The following table holds calculated values of the mean nearest-neighbour distance, Debye temperature and Poisson's ratio for 18 crystals of space group P2/m. The calculations were done with PBEsol in the unnamed code.

```json
[
  {"crystal": "TiTaNb2C4", "mean nearest-neighbour distance (Å)": 2.19, "elastic Debye temperature (K)": 736.92, "Poisson's ratio": 0.2176},
  {"crystal": "ZrHfMo2N4", "mean nearest-neighbour distance (Å)": 2.20, "elastic Debye temperature (K)": 673.25, "Poisson's ratio": 0.2315},
  {"crystal": "HfNbMo2N4", "mean nearest-neighbour distance (Å)": 2.19, "elastic Debye temperature (K)": 655.10, "Poisson's ratio": 0.2570},
  {"crystal": "AlGaCu2O4", "mean nearest-neighbour distance (Å)": 1.87, "elastic Debye temperature (K)": 540.59, "Poisson's ratio": 0.3189},
  {"crystal": "Al4Co3Ni2Ru3", "mean nearest-neighbour distance (Å)": 2.45, "elastic Debye temperature (K)": 531.42, "Poisson's ratio": 0.2841},
  {"crystal": "WMo3", "mean nearest-neighbour distance (Å)": 2.71, "elastic Debye temperature (K)": 435.74, "Poisson's ratio": 0.2991},
  {"crystal": "TaMoAs4", "mean nearest-neighbour distance (Å)": 2.56, "elastic Debye temperature (K)": 403.59, "Poisson's ratio": 0.2447},
  {"crystal": "LuYF6", "mean nearest-neighbour distance (Å)": 2.21, "elastic Debye temperature (K)": 385.86, "Poisson's ratio": 0.2860},
  {"crystal": "Nb2VRe", "mean nearest-neighbour distance (Å)": 2.69, "elastic Debye temperature (K)": 366.42, "Poisson's ratio": 0.3390},
  {"crystal": "TiNbMo2", "mean nearest-neighbour distance (Å)": 2.70, "elastic Debye temperature (K)": 342.90, "Poisson's ratio": 0.3735},
  {"crystal": "ZrVMo2", "mean nearest-neighbour distance (Å)": 2.66, "elastic Debye temperature (K)": 323.21, "Poisson's ratio": 0.3781},
  {"crystal": "Zn4Te2SeS", "mean nearest-neighbour distance (Å)": 2.64, "elastic Debye temperature (K)": 274.14, "Poisson's ratio": 0.3097},
  {"crystal": "SrEuMg4Sb4", "mean nearest-neighbour distance (Å)": 2.94, "elastic Debye temperature (K)": 259.78, "Poisson's ratio": 0.2283},
  {"crystal": "BaSrMg4Sb4", "mean nearest-neighbour distance (Å)": 2.97, "elastic Debye temperature (K)": 258.24, "Poisson's ratio": 0.2304},
  {"crystal": "Sn4Te2SeS", "mean nearest-neighbour distance (Å)": 2.98, "elastic Debye temperature (K)": 242.35, "Poisson's ratio": 0.2529},
  {"crystal": "Cd4Te2SeS", "mean nearest-neighbour distance (Å)": 2.83, "elastic Debye temperature (K)": 223.38, "Poisson's ratio": 0.3209},
  {"crystal": "LaVMo2", "mean nearest-neighbour distance (Å)": 2.60, "elastic Debye temperature (K)": 222.10, "Poisson's ratio": 0.3639},
  {"crystal": "Li2YSbTe4", "mean nearest-neighbour distance (Å)": 3.00, "elastic Debye temperature (K)": 214.37, "Poisson's ratio": 0.2507}
]
```

The mean nearest-neighbour distance ranges from 1.87 Å for AlGaCu2O4 to 3.00 Å for Li2YSbTe4. A tendency can be seen for the mean nearest-neighbour distance to be smaller where the Debye temperature is higher. Against this tendency, WMo3 has a higher Debye temperature than LaVMo2 (435.74 K against 222.10 K) and still a larger mean nearest-neighbour distance (2.71 Å against 2.60 Å). For AlGaCu2O4 and Al4Co3Ni2Ru3, the Debye temperature is nearly the same, 540.59 K against 531.42 K. Their mean nearest-neighbour distances, however, are clearly different, 1.87 Å against 2.45 Å.